**Crystals that contain scandium: density, formation energy and mean nearest-neighbour distance**

For 9 crystals that contain scandium I computed the density, formation energy and mean nearest-neighbour distance using SevenNet-l3i5 as implemented in SevenNet. The values are collected below. Mean atomic masses follow from the formulas and are given here only for comparison.

| crystal | density (g/cm³) | mean atomic mass (u) | formation energy (eV/atom) | mean nearest-neighbour distance (Å) |
|---|---|---|---|---|
| MgSc2Al (Heusler) | 2.80 | 35 | −0.274 | 3.0084 |
| ScZr3S4 (Pm-3m) | 5.15 | 56 | −1.486 | 2.6210 |
| ScGaIn2N4 (R-3m) | 6.97 | 50 | −0.304 | 2.2637 |
| Sc2GaInN4 (P2/m) | 5.94 | 41 | −0.877 | 2.2341 |
| ScIn5N6 (R3) | 6.14 | 59 | −0.222 | 2.1584 |
| KScNb2O6 (I-42m) | 4.85 | 37 | −2.477 | 2.1340 |
| CaSc2SnO6 (R3) | 4.47 | 34 | −2.866 | 2.0952 |
| La2ScAlO6 (P4/mbm) | 6.03 | 45 | −3.381 | 2.0694 |
| ScGa3O6 (Cm) | 5.03 | 35 | −2.265 | 1.8973 |

In this set the mean nearest-neighbour distance is smallest for ScGa3O6 (1.8973 Å) and largest for MgSc2Al (3.0084 Å). On the whole, the mean nearest-neighbour distance is larger where the formation energy is higher. An exception I find is ScIn5N6, whose formation energy (−0.222 eV/atom) is higher than that of ScZr3S4 (−1.486 eV/atom) while its mean nearest-neighbour distance (2.1584 Å) is smaller than that of ScZr3S4 (2.6210 Å). Another case that does not fit is ScGa3O6 compared with CaSc2SnO6. The formation energy of ScGa3O6 is higher (−2.265 eV/atom for ScGa3O6, −2.866 eV/atom for CaSc2SnO6), while its mean nearest-neighbour distance is smaller (1.8973 Å for ScGa3O6, 2.0952 Å for CaSc2SnO6).